Below, 10 films that contain oxygen with their band gap, electron affinity and ionisation energy, each value calculated at the PBE level in CP2K. The input structures are PBEsol-relaxed.

```
crystal	crystal structure	film	band gap (eV)	electron affinity (eV)	ionisation energy (eV)
Sc2O3(0001)	P-3m1	11.1 Å	3.87	3.2	7.06
ZrHfO4(100)	I-4m2	6.0 Å	3.68	2.9	6.61
Li2HfO3(010)	C2/c	8.9 Å	3.30	2.3	5.60
ZrTiO4(100)	I-4m2	7.8 Å	2.98	3.8	6.80
LiYO2(010)	P2_1/c	6.1 Å	2.90	1.7	4.61
HfTiO4(100)	P2_1	9.7 Å	2.36	4.9	7.30
LaNbSi2O8(100)	I-4m2	3.4 Å	1.21	5.5	6.74
HfGeO4(100)	Cmmm	13.0 Å	1.10	6.9	8.00
Cu2O(111)	Pn-3m	7.3 Å	0.59	4.3	4.88
PbO2(100)	Pbcn	5.1 Å	0.49	7.1	7.56
```

As band gap goes up, electron affinity mostly goes down: entries with a larger band gap usually show a smaller electron affinity. Sc2O3(0001) and LiYO2(010) do not fit the tendency. The band gap of Sc2O3(0001) is larger (3.87 eV against 2.90 eV), while its electron affinity is larger (3.2 eV against 1.7 eV). Another case of this kind concerns LaNbSi2O8(100) and Cu2O(111). Of the two, LaNbSi2O8(100) has the larger band gap, 1.21 eV as opposed to 0.59 eV, whereas its electron affinity is larger: 5.5 eV against 4.3 eV for Cu2O(111).